For 11 films that contain tantalum I ran revPBE calculations in SIESTA to get the density of states near the Fermi level and work function. The values are in the table. The crystal structures had been relaxed with PBEsol before these calculations.

<table>
<tr><th>crystal</th><th>crystal structure</th><th>film</th><th>DOS within 0.2 eV of the Fermi level (states/eV per atom)</th><th>work function (eV)</th></tr>
<tr><td>TaWMo(100)</td><td>Fmm2</td><td>4.8 Å</td><td>1.40</td><td>3.3</td></tr>
<tr><td>Ta2Be(101)</td><td>I4/mcm</td><td>9.4 Å</td><td>0.77</td><td>3.6</td></tr>
<tr><td>Ta2BP(11-20)</td><td>R-3m</td><td>8.3 Å</td><td>0.54</td><td>4.1</td></tr>
<tr><td>Ta2NbV2C5(001)</td><td>Immm</td><td>7.7 Å</td><td>0.49</td><td>3.7</td></tr>
<tr><td>Sc2TaN3(110)</td><td>–</td><td>10 Å, Ta at the surface</td><td>0.47</td><td>3.5</td></tr>
<tr><td>Ta3Ru2N5(10-10)</td><td>–</td><td>8 Å, Ru at the surface</td><td>0.45</td><td>4.3</td></tr>
<tr><td>TaWMo2Si8(010)</td><td>Cmm2</td><td>7.9 Å</td><td>0.44</td><td>4.3</td></tr>
<tr><td>Ta3Nb2N5(10-10)</td><td>–</td><td>8 Å, Nb at the surface</td><td>0.41</td><td>3.5</td></tr>
<tr><td>Ta2NbC3(10-10)</td><td>P-3m1</td><td>10.9 Å</td><td>0.39</td><td>3.8</td></tr>
<tr><td>TaN(10-10)</td><td>–</td><td>8 Å, Ta at the surface</td><td>0.37</td><td>3.9</td></tr>
<tr><td>TiTaC2(110)</td><td>P4/mmm</td><td>4.4 Å</td><td>0.35</td><td>3.3</td></tr>
</table>

I find no clear relation between the work function and the density of states near the Fermi level in this table. The density of states near the Fermi level runs from 0.35 states/eV per atom for TiTaC2(110) up to 1.40 states/eV per atom for TaWMo(100).